For 14 sheets that contain selenium, the table gives the energy above the bulk, mean nearest-neighbour distance and layer spacing as calculated in UPET at the PET-MAD-S 1.6+D3(BJ) level.

| crystal | form | energy above the bulk (J/m²) | mean nearest-neighbour distance (Å) | layer spacing (Å) |
|---|---|---|---|---|
| W2MoSeS5 | 2 layers | 0.505 | 2.416 | 6.2111 |
| AlSe | 2 layers | 0.262 | 2.446 | 8.1655 |
| GaSe | 4 layers | 0.313 | 2.449 | 8.0119 |
| GeSeS | 4 layers | 0.372 | 2.468 | 5.9865 |
| Ga3TeSe2 | 2 layers | 0.281 | 2.475 | 8.2096 |
| ScAuSeS | 2 layers | 0.418 | 2.476 | 6.3373 |
| AlGa2In3Se3S3 | 2 layers | 0.296 | 2.480 | 7.9285 |
| WSe2 | 5 layers | 0.449 | 2.529 | 6.6140 |
| Ga2In2TeSe3 | 2 layers | 0.281 | 2.534 | 8.4123 |
| ZrHfSeS3 | 2 layers | 0.351 | 2.566 | 5.9203 |
| GeSn2Se4S2 | 2 layers | 0.336 | 2.571 | 6.0581 |
| Hf2Se3S | 2 layers | 0.345 | 2.602 | 6.1542 |
| In3TeSeS | 2 layers | 0.289 | 2.621 | 8.6126 |
| Zr2HfSe6 | 3 layers | 0.341 | 2.670 | 6.1567 |

The energy above the bulk and the layer spacing tend to move in opposite directions: a higher energy above the bulk usually comes with a smaller layer spacing. WSe2 and GeSn2Se4S2 go against this tendency. WSe2 has the higher energy above the bulk (0.449 J/m² against 0.336 J/m²), yet its layer spacing is larger: 6.6140 Å against 6.0581 Å. The 3 crystals that contain tellurium have a mean layer spacing of 8.4115 Å, the others a mean of 6.6858 Å.